The table below lists the Debye temperature, bulk modulus and c-axis lattice thermal conductivity at 300 K of 16 crystals of space group P3m1 that contain phosphorus. All values were calculated with PBEsol in VASP.

| crystal | elastic Debye temperature (K) | bulk modulus (GPa) | c-axis lattice thermal conductivity at 300 K (W/(m K)) |
|---|---|---|---|
| SrMg2AsP | 392.55 | 54.20 | 5 |
| CaMg2AsP | 436.44 | 56.72 | 5 |
| Ga3SbAsP | 310.94 | 65.37 | 16 |
| Al3SbAsP | 367.53 | 67.72 | 18 |
| AlInAsP | 322.73 | 68.62 | 27 |
| AlIn3P4 | 324.95 | 70.92 | 25 |
| Al3SbP2 | 399.18 | 71.35 | 14 |
| Ga2InAsP2 | 342.84 | 72.01 | 26 |
| AlGa2As2P | 376.30 | 74.66 | 26 |
| Al2GaAs2P | 395.09 | 76.04 | 22 |
| Al3As2P | 419.71 | 76.84 | 38 |
| Ga3AsP2 | 395.19 | 79.61 | 32 |
| Al2BSbP2 | 477.76 | 89.28 | 34 |
| AlGaBP3 | 553.33 | 99.11 | 21 |
| AlBP2 | 685.76 | 108.22 | 47 |
| GaBPN | 752.08 | 166.83 | 92 |

The highest bulk modulus in the table belongs to GaBPN, with 166.83 GPa, and the lowest bulk modulus to SrMg2AsP, with 54.20 GPa. Looking down the table, one sees that the c-axis lattice thermal conductivity at 300 K mostly follows the bulk modulus: crystals with a higher bulk modulus usually have a higher c-axis lattice thermal conductivity at 300 K. A comparison of AlGaBP3 with AlInAsP runs against this tendency: AlGaBP3 has a higher bulk modulus (99.11 GPa against 68.62 GPa), and yet its c-axis lattice thermal conductivity at 300 K, 21 W/(m K), is lower than the 27 W/(m K) of AlInAsP. Averaged over the 4 crystals that contain boron, the bulk modulus is 115.86 GPa. For the others, the mean is 69.50 GPa.